### Calculated Young's modulus and longitudinal speed of sound of crystals of four elements

The table below lists the Young's modulus and longitudinal speed of sound of 10 crystals of four elements, which I calculated with SevenNet-0 in SevenNet 0.13.0. The mean atomic mass follows from the formula alone and is not a result of the calculations.

| crystal | structure | Young's modulus (GPa) | longitudinal speed of sound (km/s) | mean atomic mass (u) |
|---|---|---|---|---|
| MgZn6CdO8 | Cm | 99.6 | 5.73 | 41.1 |
| Zr2NbCN2 | P-3m1 | 269.9 | 7.58 | 52.6 |
| NaLaSn2O6 | Imm2 | 141.8 | 5.77 | 49.5 |
| KLaZr2O6 | P4/mmm | 201.0 | 7.12 | 45.6 |
| Cu4SiGeTe6 | Cm | 24.1 | 3.27 | 93.4 |
| MgCd4Se2S3 | Cm | 65.4 | 4.16 | 72.8 |
| LiSc2NbO6 | Pm | 71.2 | 5.70 | 28.6 |
| ScAlIn2O6 | P-6m2 | 167.8 | 6.86 | 39.8 |
| NiCu4AgSn2 | Pm | 64.7 | 4.03 | 82.3 |
| ScGeSbTe4 | Cmme | 51.6 | 3.38 | 107.1 |

The order of the crystals by Young's modulus is identical to their order by longitudinal speed of sound. In this set, the longitudinal speed of sound is highest for Zr2NbCN2 and lowest for Cu4SiGeTe6.